This table contains 16 elemental crystals with their volume per atom and density, calculated with LDA in VASP.

| crystal | structure | volume per atom (Å³) | density (g/cm³) |
|---|---|---|---|
| Yb | bcc | 29.37 | 9.78 |
| P | bcc | 13.65 | 3.77 |
| Bi | C2/m | 31.69 | 10.95 |
| Cu | hcp | 10.95 | 9.64 |
| P | Cmce | 17.35 | 2.96 |
| Mg | Fm-3m | 26.26 | 1.54 |
| Br | Cmce | 27.38 | 4.85 |
| Cd | P6/mmm | 20.70 | 9.02 |
| Br | Pm-3m | 26.65 | 4.98 |
| Pb | hcp | 28.88 | 11.91 |
| Ge | Imma | 17.94 | 6.72 |
| Ag | hcp | 16.11 | 11.12 |
| Ge | Cmcm | 17.96 | 6.71 |
| Re | Pm-3m | 16.38 | 18.88 |
| Si | P6mm | 14.56 | 3.20 |
| Si | R-3m | 18.92 | 2.46 |

Across the listed crystals, volume per atom and density vary without a clear connection. Density equals the mean atomic mass divided by the volume per atom. With mass in u and volume in Å³, multiplying by 1.6605 gives g/cm³. With volume per atom values of 16.11 Å³ and 16.38 Å³, Ag and Re are close in volume per atom. Their density differs clearly: 11.12 g/cm³ against 18.88 g/cm³.